## Lattice parameter a, density and lattice parameter b of crystals of space group Pm that contain silicon

Take 12 crystals of space group Pm that contain silicon. Their lattice parameter a, density and lattice parameter b, as listed below, were obtained from vdW-DF-cx calculations in SIESTA 5.4.2.

```
crystal      a (Å)  density (g/cm³)  b (Å)
Be2Si2AsP3   6.317              2.9   3.66
TiPd3Si3Ge   5.932              7.1   3.11
PdPt3Si2Ge2  5.799             11.7   3.60
Pt3IrSi2Ge2  5.648             13.0   3.64
NiPt3Si2Ge2  5.612             11.6   3.60
CoPt3Si2Ge2  5.550             11.7   3.58
CoNi2PtSi4   5.258              7.9   3.36
Hf3TaSi3Ge   5.190             10.8   3.80
TaNb3Si3Ge   5.032              7.9   3.35
Ti3VSi2Ge2   4.989              5.5   3.67
Ni2PtSi2Ge   4.917              9.3   3.35
CoNi2Si2Ge   4.771              7.1   3.22
```

The density and the lattice parameter a do not track each other here. Knowing one tells you little about the other. In the table, Pt3IrSi2Ge2 has the highest density. That value is 13.0 g/cm³. At the other end sits Be2Si2AsP3, with 2.9 g/cm³.